Below are ionisation energy and band gap for 10 films that contain aluminium. Every value comes from LDA calculations done in SIESTA. Relaxation of the structures was done separately, with PBE, ahead of these runs.

| crystal | crystal structure | film | ionisation energy (eV) | band gap (eV) |
|---|---|---|---|---|
| Sc4AlN5(110) | I4/mmm | 8.9 Å | 3.7 | 0.3 |
| AlIn2SbAs2(100) | Imm2 | 6.5 Å | 5.0 | 0.3 |
| Al5AsP4(100) | I-4 | 13.2 Å | 5.0 | 0.4 |
| Al2Ga3Sb2As3(100) | I-4m2 | 8.4 Å | 4.9 | 0.7 |
| Al2SbP(010) | Cm | 8.3 Å | 5.3 | 1.0 |
| Al3GaSb4(11-20) | R3m | 4.4 Å | 5.1 | 1.4 |
| AlP(11-20) | wurtzite | 15.5 Å | 5.7 | 1.8 |
| GaAlN2(11-20) | P3m1 | 7.9 Å | 5.9 | 2.1 |
| HfAl2PbO6(11-20) | P-3m1 | 3.5 Å | 5.6 | 2.7 |
| Al2O3(0001) | R-3c | 8.7 Å | 7.0 | 4.8 |

Set side by side, band gap and ionisation energy mostly move in the same direction, a larger band gap going with a higher ionisation energy. An exception is Al2Ga3Sb2As3(100) against AlIn2SbAs2(100). Its band gap is larger (0.7 eV against 0.3 eV), yet its ionisation energy is lower (4.9 eV against 5.0 eV). Al2O3(0001) has the highest ionisation energy of the set, 7.0 eV, while the lowest ionisation energy is that of Sc4AlN5(110), 3.7 eV.